For 7 films with (110) faces, we worked out the surface energy relative to the bulk and H2 and ionisation energy. The method was PBE, and the program was CP2K. The table shows the values.

| crystal | crystal structure | film | surface energy against bulk and H2 (J/m²) | ionisation energy (eV) |
|---|---|---|---|---|
| SiGeSn(110) | C2/m | 7.9 Å, H-capped | 0.4 | 4.983 |
| Ge5Sn(110) | C2/m | 7.9 Å, H-capped | 0.4 | 4.859 |
| SiGe7(110) | C2/m | 13.0 Å, H-capped | 0.3 | 3.973 |
| Sn(110) | diamond | 9.4 Å, H-capped | 0.5 | 4.663 |
| SiGe(110) | zinc blende | 9.9 Å, H-capped | 0.2 | 4.607 |
| SiC(110) | zinc blende | 6.2 Å, H-capped | -0.1 | 5.174 |
| Ge(110) | diamond | 10.0 Å, H-capped | 0.4 | 4.359 |

We see no clear link between the ionisation energy and the surface energy relative to the bulk and H2 here. The surface energy relative to the bulk and H2 is highest for Sn(110), at 0.5 J/m². It is lowest for SiC(110), at -0.1 J/m². Of the crystals in the table, 4 contain silicon. On average, their surface energy relative to the bulk and H2 is 0.2 J/m². For the remaining ones it is 0.4 J/m².